**Crystals of space group P-3m1 that contain nitrogen: computed formation energy, volume per atom, band gap and density of states near the Fermi level**

Below you find the formation energy, volume per atom, band gap and density of states near the Fermi level for 6 crystals of space group P-3m1 that contain nitrogen. The numbers are calculated values. We used LAK in VASP.

```
crystal  formation energy (eV/atom)  volume per atom (Å³)  band gap (eV)  DOS within 0.2 eV of the Fermi level (states/eV per atom)
VMo3N4                        -0.62                 9.966            0.0                                                      0.416
TaMo3N4                       -0.54                10.498            0.0                                                      0.355
Zr2HfN3                       -1.83                12.191            0.0                                                      0.314
Zr2RuN3                       -1.16                11.557            0.0                                                      0.356
TiMo3N4                       -0.73                10.212            0.0                                                      0.418
TaMoN2                        -0.66                10.723            0.0                                                      0.418
```

The volume per atom spans a range from 9.966 Å³ for VMo3N4 to 12.191 Å³ for Zr2HfN3. Crystals with a higher formation energy tend to have a smaller volume per atom. TaMo3N4 and VMo3N4 break the pattern. TaMo3N4 has the higher formation energy, at -0.54 eV/atom against -0.62 eV/atom. Its volume per atom, 10.498 Å³, is larger than the 9.966 Å³ of VMo3N4.